The electron affinity and band gap below were calculated for 14 films that contain aluminium with LDA, using SIESTA 5.4.2. The geometries come from an earlier relaxation with PBEsol.

| crystal | crystal structure | film | electron affinity (eV) | band gap (eV) |
|---|---|---|---|---|
| Al3Ga2As3P2(010) | Cm | 5.9 Å | 5.136 | 0.29 |
| Al2InSbAs2(100) | Imm2 | 6.3 Å | 4.910 | 0.15 |
| Al3In2SbAs4(11-20) | R3m | 6.3 Å | 4.899 | 0.34 |
| InAlN2(11-20) | R3m | 5.0 Å | 4.600 | 0.54 |
| Al2AsP(11-20) | R3m | 17.8 Å | 4.596 | 0.92 |
| GaAlAs2(11-20) | R3m | 10.1 Å | 4.512 | 0.75 |
| Al4SiO8(001) | C2/m | 22.1 Å | 4.402 | 2.54 |
| TaAlO4(100) | C2/m | 17.4 Å | 4.192 | 3.61 |
| Al2GaIn2As5(11-20) | R3m | 8.3 Å | 4.152 | 1.10 |
| AlGaAsN(11-20) | P3m1 | 7.0 Å | 4.043 | 0.96 |
| AlGaInSb3(11-20) | P3m1 | 8.9 Å | 4.011 | 0.74 |
| AlGaSbP(11-20) | P3m1 | 8.2 Å | 3.940 | 1.18 |
| AlGaIn2Sb4(11-20) | P3m1 | 11.2 Å | 3.934 | 0.89 |
| Li4TaAlO6(010) | Amm2 | 15.5 Å | 2.357 | 3.07 |

Crystals with a larger band gap mostly have a smaller electron affinity. Compare Al4SiO8(001) with AlGaIn2Sb4(11-20). With 2.54 eV, Al4SiO8(001) has the larger band gap (against 0.89 eV), yet its electron affinity of 4.402 eV is larger than the 3.934 eV of AlGaIn2Sb4(11-20).